# Crystals that contain silicon: volume per atom and density

With VASP, the volume per atom and density were computed at the PBEsol level for 12 crystals that contain silicon, which are collected in the following table. The column for the mean atomic mass is derived from the chemical formula of each crystal.

```
crystal     structure  volume per atom (Å³)  mean atomic mass (u)  density (g/cm³)
Si3GeO8          Pmmm                 8.251                  23.7              4.8
Mo2Si2CN         Cmmm                11.588                  45.7              6.5
Si4GeC3         P-4m2                12.348                  27.6              3.7
HfSiC2            R3m                12.964                  57.6              7.4
TiNi2PdSi4         Pm                13.208                  48.0              6.0
ScHfNi4Si4       Cmmm                13.376                  57.1              7.1
TaSiGe         Pmc2_1                15.834                  93.9              9.8
Zr2HfNiSi4         Pm                16.146                  66.5              6.8
ZrSi             Pnma                17.309                  59.7              5.7
Ti3SiO8         P-4m2                22.326                  25.0              1.9
SiGe2Sn           R3m                24.762                  73.0              4.9
Si2Sn2Pb          R3m                29.473                 100.2              5.6
```

- At the upper end of the range of volume per atom lies Si2Sn2Pb with 29.473 Å³. At the lower end lies Si3GeO8 with 8.251 Å³.
- A tendency is seen for the mean atomic mass to be higher where the volume per atom is larger.
- One deviation is found for Ti3SiO8 and HfSiC2. The volume per atom is 22.326 Å³ for Ti3SiO8 and 12.964 Å³ for HfSiC2, while the mean atomic mass is 25.0 u and 57.6 u, so the mean atomic mass of Ti3SiO8 is lower despite its larger volume per atom.
- The 3 crystals that contain carbon have a mean volume per atom of 12.300 Å³, the remaining ones a mean of 17.854 Å³.